Below are 11 crystals that contain molybdenum with their mean nearest-neighbour distance, density and Fermi velocity. We computed them with LAK, using VASP.

| crystal | mean nearest-neighbour distance (Å) | density (g/cm³) | mean Fermi velocity (×10⁵ m/s) |
|---|---|---|---|
| MnAlMo (I4mm) | 2.54 | 7.134 | 3.47 |
| TiAlMo (half-Heusler) | 2.67 | 4.832 | 2.04 |
| TaMo (Cmmm) | 2.78 | 13.130 | 6.17 |
| CrMoC2 (P-3m1) | 2.11 | 7.389 | 2.88 |
| Ti2CuMo (Heusler) | 2.73 | 6.785 | 3.49 |
| NbMo (CsCl type) | 2.83 | 8.991 | 7.71 |
| VAlMo (I4mm) | 2.67 | 6.356 | 3.08 |
| NbMo3 (Immm) | 2.78 | 9.356 | 7.16 |
| MoSb (WC type) | 2.76 | 8.841 | 5.69 |
| VMo (CsCl type) | 2.69 | 8.163 | 5.63 |
| Ti2NiMo (Heusler) | 2.70 | 6.892 | 3.35 |

A larger mean nearest-neighbour distance tends to go with a higher Fermi velocity. TiAlMo and MnAlMo break the trend. With 2.67 Å, the mean nearest-neighbour distance of TiAlMo is larger than the 2.54 Å of MnAlMo. The Fermi velocity of TiAlMo is lower, though: 2.04 ×10⁵ m/s against 3.47 ×10⁵ m/s. Of the crystals, 3 contain aluminium. Their mean Fermi velocity is 2.86 ×10⁵ m/s, against 5.26 ×10⁵ m/s for the others. VAlMo and VMo have nearly the same mean nearest-neighbour distance (2.67 Å and 2.69 Å). Their Fermi velocity differs clearly: 3.08 ×10⁵ m/s against 5.63 ×10⁵ m/s.